# Table of band gap and electron affinity for films that contain indium

Calculated values of band gap and electron affinity are given for 7 films that contain indium. All calculations were carried out in Quantum ESPRESSO at the PBEsol level.

| crystal | crystal structure | film | band gap (eV) | electron affinity (eV) |
|---|---|---|---|---|
| ScInO3(11-20) | P3m1 | 10.1 Å | 1.820 | 2.631 |
| AlIn2SbAs2(11-20) | P3m1 | 4.3 Å | 1.500 | 3.691 |
| In3Sb2P(11-20) | P3m1 | 8.9 Å | 0.853 | 3.923 |
| In5Sb3AsP(11-20) | R3m | 8.9 Å | 0.789 | 3.963 |
| AlIn2P3(010) | Cc | 6.1 Å | 0.533 | 4.875 |
| In5SbAs3P(11-20) | R3m | 6.5 Å | 0.360 | 4.551 |
| Al2In2BAs5(010) | Cm | 6.0 Å | 0.263 | 4.829 |

In general, a larger electron affinity goes with a smaller band gap in this table, although the relation does not hold for every pair. One deviation is found for AlIn2P3(010) and In5SbAs3P(11-20). The electron affinity is 4.875 eV for AlIn2P3(010) and 4.551 eV for In5SbAs3P(11-20), while the band gap is 0.533 eV and 0.360 eV, so the band gap of AlIn2P3(010) is larger despite its larger electron affinity.

The 3 crystals that contain aluminium have a mean electron affinity of 4.465 eV, the remaining ones a mean of 3.767 eV. Of all entries, AlIn2P3(010) has the largest electron affinity, at 4.875 eV, and ScInO3(11-20) the smallest, at 2.631 eV.